**Computed change in volume per atom and distance to the site's neighbours of point defects in crystals that contain molybdenum**

Using LAMMPS 22 Jul 2025 and EAM, the change in volume per atom and distance to the site's neighbours were calculated for 9 point defects in crystals that contain molybdenum. The results are tabulated below.

```
crystal  crystal structure    defect  change in volume (%)  mean distance to neighbours (Å)
Mo                     bcc  6.25% Ta                 0.678                           2.7376
WMo4                  C2/m  6.25% Ta                 0.563                           2.7377
W5Mo                  Cmmm     5% Ta                 0.445                           2.7451
WMo3                  Cmmm  16.7% Ta                 1.535                           2.7503
TaMo                  Cmmm    25% Fe                -3.357                           2.7540
Ti2Mo5                Fmmm    10% Ta                 1.004                           2.7690
W3Mo                  Cmmm  8.33% Zr                 1.566                           2.7853
TiMo2                 Fmmm    25% Zr                 1.492                           2.8059
WMo2                  C2/m  4.17% Pb                 2.273                           2.8340
```

Of all entries, WMo2 with 4.17% Pb shows the largest change in volume per atom (2.273 %). At the other end stands TaMo with 25% Fe, with -3.357 %. The distances to the site's neighbours and changes in volume per atom broadly follow each other: where the distance to the site's neighbours is larger, the change in volume per atom is mostly larger too. One departure concerns TaMo with 25% Fe and Mo with 6.25% Ta. The distance to the site's neighbours is 2.7540 Å for TaMo with 25% Fe and 2.7376 Å for Mo with 6.25% Ta, while the change in volume per atom is -3.357 % and 0.678 % respectively, so the change in volume per atom of TaMo with 25% Fe is smaller despite the larger distance to the site's neighbours. Another exception concerns Ti2Mo5 with 10% Ta and WMo3 with 16.7% Ta. Although the distance to the site's neighbours of Ti2Mo5 with 10% Ta (2.7690 Å) is larger than that of WMo3 with 16.7% Ta (2.7503 Å), the change in volume per atom of Ti2Mo5 with 10% Ta (1.004 %) is smaller than that of WMo3 with 16.7% Ta (1.535 %). WMo3 with 16.7% Ta and TaMo with 25% Fe have nearly the same distance to the site's neighbours (2.7503 Å and 2.7540 Å) but clearly different changes in volume per atom (1.535 % and -3.357 %).